All density, volume per atom, longitudinal speed of sound and formation energy values in the following table come from PET-OMat-S+D3(BJ) calculations in UPET. The table covers 14 crystals that contain aluminium.

```
crystal               density (g/cm³)  volume per atom (Å³)  longitudinal speed of sound (km/s)  formation energy (eV/atom)
Sc2AlIn2N5 (R3m)                6.165                11.220                                7.63                     -1.0120
YAl2InN4 (P2/m)                 6.022                10.812                                7.81                     -1.0017
ScAl2Ga2InN6 (Cm)               4.966                12.182                                7.40                     -0.9789
Al2Ga2InN5 (Cm)                 5.329                11.788                                7.55                     -0.8390
YAlIn2N4 (Ama2)                 5.645                14.765                                5.96                     -0.7504
Al3GaRu2 (C2)                   7.137                13.681                                6.53                     -0.6200
Al4P3N (Amm2)                   2.569                17.357                                7.97                     -0.6106
Al4As3P (P-43m)                 3.415                22.104                                6.18                     -0.4478
Al6GaAs7 (I-4m2)                3.933                22.802                                5.64                     -0.3925
AlGa3InAsP4 (Cm)                4.217                21.647                                5.62                     -0.3631
AlGa2In2AsP4 (Cm)               4.364                22.636                                5.32                     -0.3171
Al3In3Sb2As3P (P31m)            4.733                27.032                                4.49                     -0.1964
GaAlSb2 (Cm)                    4.872                28.991                                4.28                     -0.0704
AlGaInSb3 (Pm)                  5.170                30.878                                3.92                     -0.0459
```

In most cases, the crystals whose longitudinal speed of sound is higher are those whose formation energy is lower. Compare Al4P3N with ScAl2Ga2InN6: with longitudinal speed of sound values of 7.97 km/s and 7.40 km/s, the longitudinal speed of sound of Al4P3N is higher. Its formation energy, however, is higher, at -0.6106 eV/atom against -0.9789 eV/atom.

The highest longitudinal speed of sound in the table belongs to Al4P3N (7.97 km/s), the lowest to AlGaInSb3 (3.92 km/s). I split the table into the 3 crystals that contain antimony and the remaining ones. Their mean longitudinal speeds of sound are 4.23 km/s and 6.69 km/s.